On the outward shift of the neighbours, maximum shift of a host atom and maximum atomic spin moment of point defects in crystals that contain manganese

The table below collects the outward shift of the neighbours, maximum shift of a host atom and maximum atomic spin moment of 11 point defects in crystals that contain manganese, all of which were calculated with PBEsol in VASP.

| crystal | crystal structure | defect | mean outward shift of neighbours (Å) | max. shift of a host atom (Å) | max. spin moment of an atom (μB) |
|---|---|---|---|---|---|
| MnCoNi6 | P4/mmm | Ni-on-Co antisite, cell of 32 atoms | 0.008 | 0.0 | 3.23 |
| MnNi2Sb | Heusler | Mn-on-Ni antisite, cell of 32 atoms | 0.003 | 0.0 | 3.48 |
| MnB2 | P6/mmm | Mn vacancy, cell of 23 atoms | −0.039 | 0.0 | 2.24 |
| Mg3Mn2O5 | C2/m | O vacancy (next to 2 Mg and 4 Mn), cell of 29 atoms | −0.028 | 0.1 | 4.35 |
| MgMnO2 | P2_1/m | Mn-on-Mg antisite (site 2 of 2), cell of 32 atoms | 0.053 | 0.1 | 4.32 |
| ZrMn2 | cubic Laves | Mn-on-Zr antisite, cell of 24 atoms | −0.047 | 0.1 | 3.11 |
| LiMnRhO4 | Imma | Mn-on-Rh antisite, cell of 28 atoms | −0.100 | 0.1 | 2.63 |
| Li2MnF4 | Cmmm | F vacancy (4-fold site), cell of 27 atoms | 0.017 | 0.1 | 4.54 |
| TaMnAl10 | P312 | Al vacancy (site 2 of 5), cell of 35 atoms | −0.023 | 0.2 | 0.00 |
| MnAlGe | P4/nmm | Ge vacancy, cell of 23 atoms | −0.087 | 0.2 | 2.00 |
| Ti2MnSnO6 | R3 | Mn vacancy, cell of 39 atoms | 0.187 | 0.4 | 4.39 |

There is a general tendency for the maximum atomic spin moment to increase along with the outward shift of the neighbours: a larger outward shift of the neighbours usually goes together with a larger maximum atomic spin moment. An exception can be seen in the Ni-on-Co antisite in MnCoNi6 compared with the O vacancy in Mg3Mn2O5, since the Ni-on-Co antisite in MnCoNi6 has a larger outward shift of the neighbours (0.008 Å as opposed to −0.028 Å) but a smaller maximum atomic spin moment (3.23 μB as opposed to 4.35 μB). The largest maximum atomic spin moment in the table is found for the F vacancy in Li2MnF4, namely 4.54 μB, and the smallest for the Al vacancy in TaMnAl10, namely 0.00 μB.